**Mean nearest-neighbour distance, elastic constant C33 and maximum zone-centre phonon frequency without LO shift of crystals of space group I-4m2 that contain oxygen, a worked exercise**

We begin with a table of 17 crystals of space group I-4m2 that contain oxygen, giving the mean nearest-neighbour distance, elastic constant C33 and maximum zone-centre phonon frequency without LO shift of each as calculated with MACE-MPA-0 in the program MACE.

```
crystal,mean nearest-neighbour distance (Å),C33 (GPa),"max. phonon at Γ, no LO shift (cm⁻¹)"
Na2LaNdO4,2.42,91.69,359.76
NaLu2AgO4,2.25,130.18,432.73
NaLiLu2O4,2.24,100.63,445.30
SnSbO4,2.11,161.19,537.79
HfNbO4,2.07,155.63,451.66
LaTi2TaO8,1.90,384.31,860.10
LaTaGe2O8,1.86,395.74,835.54
LaGdV2O8,1.86,283.01,852.36
ZrNbGe2O8,1.83,399.70,819.93
HfSiGeSnO8,1.77,402.62,939.15
LaNbSi2O8,1.76,417.37,985.67
LaTaSi2O8,1.76,414.43,1000.95
HfSi2PbO8,1.74,425.49,918.38
YNbSi2O8,1.74,435.30,993.50
HfNbSi2O8,1.72,449.42,955.55
ScNbSi2O8,1.72,445.31,976.94
TaNbB2O8,1.58,603.63,940.17
```

Looking down the elastic constant C33 column, the values run from 91.69 GPa for Na2LaNdO4 up to 603.63 GPa for TaNbB2O8. Crystals with a higher elastic constant C33 tend, on the whole, to have a smaller mean nearest-neighbour distance. This does not hold for every pair. Although the elastic constant C33 of NaLu2AgO4 (130.18 GPa) is higher than that of NaLiLu2O4 (100.63 GPa), the mean nearest-neighbour distance of NaLu2AgO4 is larger: 2.25 Å against 2.24 Å. Splitting the table, the mean elastic constant C33 is 107.50 GPa for the 3 crystals that contain sodium and 383.80 GPa for the remaining ones. Down one group of the periodic table the elastic constant C33 falls at every step: ScNbSi2O8 445.31 GPa, YNbSi2O8 435.30 GPa, LaNbSi2O8 417.37 GPa.

Calculations of this kind do not show whether all of these crystals can be made, and some of them exist only on paper.